Point defects in crystals that contain oxygen: substitution energy, distance to the site's neighbours and change in volume per atom

The table below lists the calculated substitution energy, distance to the site's neighbours and change in volume per atom of 12 point defects in crystals that contain oxygen, obtained with MACE-MPA-0 in MACE.

\begin{tabular}{lrrrrr}
\hline
crystal & crystal structure & defect & substitution energy (eV) & mean distance to neighbours (Å) & change in volume (\%) \\
\hline
ScBO3 & R-3c & Zn-doped, cell of 40 atoms & 4.747 & 1.8499 & 3.717 \\
ZrHfSi2O8 & I-4m2 & Sb-doped, cell of 36 atoms & 6.378 & 1.8707 & 3.697 \\
TaNbAl2N4O2 & P1 & Si-doped, cell of 30 atoms & 4.575 & 2.4760 & 3.169 \\
ScAl2InO6 & R3 & Sn-doped, cell of 40 atoms & 4.559 & 2.0796 & 3.021 \\
TiSiO4 & Cmmm & Nb-doped, cell of 24 atoms & 1.550 & 1.9940 & 1.535 \\
SiGeSn2O8 & C2/m & In-doped, cell of 36 atoms & 1.084 & 2.1312 & 0.462 \\
SiO2 & P4\_2/mnm & Al-doped, cell of 48 atoms & -0.049 & 1.8786 & 0.290 \\
In2Ge2O7 & Fd-3m & Mg-doped, cell of 44 atoms & -1.594 & 2.0713 & -0.692 \\
LaAl2BiO6 & R32 & Zr-doped, cell of 40 atoms & -3.857 & 2.2088 & -1.138 \\
PbO2 & Pbcn & In-doped, cell of 24 atoms & -0.761 & 2.1930 & -1.331 \\
CsOs2O6 & Fd-3m & Sr-doped, cell of 36 atoms & -1.556 & 2.9243 & -1.843 \\
Zn2CdO3 & P3m1 & Al-doped, cell of 24 atoms & -4.600 & 1.7982 & -3.715 \\
\hline
\end{tabular}

The change in volume per atom ranges from -3.715 % for Al-doped Zn2CdO3 up to 3.717 % for Zn-doped ScBO3. As a rule, though not without exceptions, a larger change in volume per atom goes together with a higher substitution energy in this table. Mg-doped In2Ge2O7 runs against this trend. Its change in volume per atom is larger than that of In-doped PbO2 (-0.692 % against -1.331 %), yet its substitution energy is lower (-1.594 eV against -0.761 eV). Another exception appears with Zr-doped LaAl2BiO6 and Sr-doped CsOs2O6: Zr-doped LaAl2BiO6 has the larger change in volume per atom (-1.138 % against -1.843 %), yet its substitution energy is lower than that of Sr-doped CsOs2O6 (-3.857 eV against -1.556 eV). The defects are neutral, and their energies are for atoms exchanged with the pure elements.